Listed here are 9 crystals of space group Imm2 together with their density and mean nearest-neighbour distance, as calculated in UPET at the PET-OMAD-S level.

\begin{tabular}{lrr}
\hline
crystal & density (g/cm³) & mean nearest-neighbour distance (Å) \\
\hline
TiTaMo2 & 10.98 & 2.6797 \\
Zn2HgSe3 & 6.48 & 2.4714 \\
ZnCd4Se2S3 & 5.16 & 2.4694 \\
In3As2N & 6.05 & 2.3317 \\
YSc3InN5 & 5.62 & 2.2521 \\
Ga5P4N & 4.48 & 2.1986 \\
B3Sb2As & 5.95 & 2.1361 \\
LaYAl2O6 & 5.92 & 1.9862 \\
Si7C3 & 2.85 & 1.9015 \\
\hline
\end{tabular}

As a rule, though not always, a larger mean nearest-neighbour distance comes with a higher density. Compare ZnCd4Se2S3 and B3Sb2As: the mean nearest-neighbour distance is larger for ZnCd4Se2S3 (2.4694 Å as opposed to 2.1361 Å), yet the density of ZnCd4Se2S3 is lower, at 5.16 g/cm³ against 5.95 g/cm³. The density ranges from 2.85 g/cm³ for Si7C3 to 10.98 g/cm³ for TiTaMo2.